For 18 crystals of two elements, the table gives the density and volume per atom that MS0 calculations in VASP yield. Unlike the other columns, the mean atomic mass comes from the formula alone, not from the calculations.

```
crystal             mean atomic mass (u)  density (g/cm³)  volume per atom (Å³)
AuSn (NiAs type)                     158             11.8                22.138
HgSe (zinc blende)                   140              7.9                29.198
GaIr (Pnma)                          131             15.0                14.484
IrRu3 (P6_3/mmc)                     124             15.3                13.449
TiAu (CsCl type)                     122             11.9                17.040
Ru3W (P6_3/mmc)                      122             14.5                13.913
HfSe2 (P2_1/c)                       112              8.0                23.297
Ru3Mo (P6_3/mmc)                     100             12.0                13.865
NbRu3 (P6_3/mmc)                      99             11.4                14.401
MoAs (WC type)                        85              9.0                15.835
WSi2 (P6_222)                         80             10.0                13.293
HfO2 (P4_2/nmc)                       70             10.6                10.987
TiSe2 (P2_1/c)                        69              5.4                21.113
MoP (WC type)                         63              7.4                14.332
ZrS (wurtzite)                        62              4.7                21.801
ZrS (rock salt)                       62              5.8                17.791
PdSi2 (fluorite)                      54              5.7                15.896
NiSi2 (fluorite)                      38              4.9                13.052
```

Of all entries, IrRu3 has the highest density, at 15.3 g/cm³, and ZrS (wurtzite) the lowest density, at 4.7 g/cm³. As a rule, the density is higher where the mean atomic mass is higher. HgSe runs against this tendency: its mean atomic mass is higher than that of Ru3Mo (140 u against 100 u), yet its density is lower (7.9 g/cm³ against 12.0 g/cm³). Although the atoms of HgSe are heavier, it is the less dense of the two, because they take up more room: 29.198 Å³ per atom against 13.865 Å³ for Ru3Mo. With 70 u and 69 u, HfO2 and TiSe2 almost match in mean atomic mass, yet they reach a density of 10.6 g/cm³ and 5.4 g/cm³. On average, the density is 13.3 g/cm³ for the 4 crystals that contain ruthenium and 8.4 g/cm³ for the rest.